### Computed effective hole mass, effective electron mass and minimum direct gap for selected crystals of space group P-6m2

The values in the table were not taken from experiment but calculated with r2SCAN+rVV10 in VASP 6.6.1: they gave the effective hole mass, effective electron mass and minimum direct gap of 8 crystals of space group P-6m2. Before these calculations, the crystal structures had been relaxed with rev-vdW-DF2.

| crystal | hole mass (mₑ) | electron mass (mₑ) | minimum direct gap (eV) |
|---|---|---|---|
| Al2SeS | 0.55 | 0.509 | 2.70 |
| WMoO4 | 0.49 | 0.643 | 1.46 |
| W3MoSe8 | 0.89 | 0.546 | 1.33 |
| Al2PN | 1.31 | 0.181 | 1.28 |
| In2SeS | 0.26 | 0.135 | 0.88 |
| CdSnS2 | 1.02 | 0.253 | 0.69 |
| B2PN | 0.13 | 0.266 | 0.66 |
| WMoTe2Se2 | 0.64 | 0.677 | 0.44 |

At one end of the range stood WMoTe2Se2, with an effective electron mass of 0.677 mₑ, the largest effective electron mass in the table. At the other end stood In2SeS, with 0.135 mₑ. Comparing the columns for effective electron mass and effective hole mass revealed no clear tendency in either direction. Averaged over the 3 crystals that contain molybdenum, the effective electron mass was 0.622 mₑ. The remaining crystals averaged 0.269 mₑ.